**Calculated minimum direct gap and ionisation energy of films that contain cadmium**

Listed below are the calculated minimum direct gap and ionisation energy of 8 films that contain cadmium. The calculations were done with r2SCAN in the unnamed code. All structures were taken from an earlier relaxation with PBEsol.

```
crystal	crystal structure	film	minimum direct gap (eV)	ionisation energy (eV)
CdTe(110)	zinc blende	13.8 Å	1.724	5.5
Zn2Cd2TeS3(11-20)	P3m1	10.1 Å	1.630	5.4
SrCaCd4Sb4(010)	C2/m	7.0 Å	0.731	4.2
CdSnSb2(11-20)	R3m	4.6 Å	0.987	5.1
Zn4CdS5(11-20)	R3m	3.8 Å	3.030	6.3
CaCdGeP2(11-20)	P6_3mc	4.0 Å	0.807	4.5
CdTiO3(10-11)	R-3	4.3 Å	3.175	6.1
MgZn2CdS4(11-20)	P3m1	5.9 Å	3.048	6.3
```

In most cases, a larger minimum direct gap goes together with a higher ionisation energy. A comparison of CdTiO3(10-11) with Zn4CdS5(11-20) runs against this tendency: CdTiO3(10-11) has a larger minimum direct gap (3.175 eV against 3.030 eV), and yet its ionisation energy, 6.1 eV, is lower than the 6.3 eV of Zn4CdS5(11-20). The mean ionisation energy is 6.0 eV for the 3 crystals that contain sulfur and 5.1 eV for all other entries.